**Crystals of space group P2: lattice parameter b, lattice parameter a and refractive index at 589 nm**

We calculated the lattice parameter b, lattice parameter a and refractive index at 589 nm of 7 crystals of space group P2 with PBEsol. The calculations were run in VASP. The results are in the table.

```
crystal,b (Å),a (Å),refractive index at 589 nm
TaNbAl2O8,5.4499,4.534,2.40
Sc2TaNbO8,5.6726,4.808,2.48
TaNbIn2O8,5.8027,4.845,2.43
Y2TaNbO8,5.4063,5.098,2.37
ZnCdW2Se8,7.2463,5.351,2.47
Ca2AgAu3Si2S8,6.8861,6.260,3.18
Ca2Ag3AuSi2S8,7.0861,6.704,3.24
```

In the table, the refractive index at 589 nm ranges from 2.37 for Y2TaNbO8 to 3.24 for Ca2Ag3AuSi2S8. So Ca2Ag3AuSi2S8 has the highest refractive index at 589 nm and Y2TaNbO8 the lowest refractive index at 589 nm. Crystals with a higher refractive index at 589 nm mostly have a larger lattice parameter b as well. This is a trend, not a strict rule. Ca2AgAu3Si2S8 does not fit the trend when compared with ZnCdW2Se8. It has the higher refractive index at 589 nm of the two (3.18 and 2.47). However, its lattice parameter b is smaller (6.8861 Å and 7.2463 Å). Of the crystals in the table, 4 contain niobium. On average, their refractive index at 589 nm is 2.42. For the remaining ones it is 2.96.